Each row is one of 16 crystals that contain zinc, with its formation energy, density and volume per atom as calculated with SevenNet-l3i5 in SevenNet 0.13.0.

```
crystal      structure  formation energy (eV/atom)  density (g/cm³)  volume per atom (Å³)
Ca5Zn2O7          C2/m                       -2.45              4.0                  13.0
ZnIn2PbO6        P-6m2                       -1.17              7.3                  13.6
SrZnF4          P4/mmm                       -3.01              4.6                  13.8
Y2Zn4CoPb4        Pmm2                       -0.18              8.9                  22.6
ZnCuTe2         Pmc2_1                       -0.21              5.8                  27.4
Zn3Sb2           Pn-3m                        0.10              5.7                  25.5
MgZnO2          P4/mmm                       -2.00              5.1                   9.9
Zr4Ti4ZnAg3       I4mm                       -0.10              6.8                  19.1
MgZnGeO4          Imma                       -1.91              5.1                  10.6
Zn6TeSe2S3      P4/mmm                       -0.37              5.6                  19.0
Mg3Zn         P6_3/mmc                       -0.03              2.8                  20.3
Zn3Co         P4_2/mnm                       -0.07              6.8                  15.5
HgZnTe2            R3m                       -0.31              6.5                  33.1
CaZn3O4             Cm                       -1.74              4.6                  13.7
ZnCdO2        I4_1/amd                       -1.12              7.2                  12.1
TiZn2         P6_3/mmc                       -0.22              6.5                  15.2
```

There's a trend here: go to a higher formation energy and the volume per atom tends to be larger too. Not every pair fits. With -0.07 eV/atom, Zn3Co has a higher formation energy than HgZnTe2 (-0.31 eV/atom), and still its volume per atom of 15.5 Å³ is smaller than that of HgZnTe2, 33.1 Å³.

Of all the crystals here, HgZnTe2 gives the largest volume per atom, 33.1 Å³, and MgZnO2 the smallest volume per atom, 9.9 Å³. On average, the 3 crystals that contain tellurium come to a volume per atom of 26.5 Å³, while the remaining crystals average 15.8 Å³.